**Comparison of sheets that contain cadmium by mean nearest-neighbour distance and energy above the bulk**

We calculated the mean nearest-neighbour distance and energy above the bulk of 11 sheets that contain cadmium with PET-MAD-S 1.6+D3(BJ) in UPET 0.3.1 and list the results below.

```
crystal,form,mean nearest-neighbour distance (Å),energy above the bulk (J/m²)
CaCdI4,single layer,3.033,0.20
CdI2,4 layers,2.993,0.23
CdBr2,3 layers,2.781,0.25
CdCl2,single layer,2.641,0.22
CdHgPCl,single layer,2.534,0.29
TiCdCl6,single layer,2.385,0.20
AlInCdS4,2 layers,2.369,0.28
Cd2SbPS6,single layer,2.292,0.30
CdPb3O4,single layer,2.283,0.43
CdBiClO2,2 layers,2.218,1.01
CdMoTeO6,single layer,1.863,0.58
```

Of the crystals listed, 3 contain oxygen. Their energy above the bulk averages 0.67 J/m², that of the others 0.25 J/m². The mean nearest-neighbour distance broadly decreases as the energy above the bulk increases across the table. One departure from this trend concerns CdBr2 and TiCdCl6. Although the energy above the bulk of CdBr2 is higher (0.25 J/m² versus 0.20 J/m²), its mean nearest-neighbour distance is larger (2.781 Å versus 2.385 Å).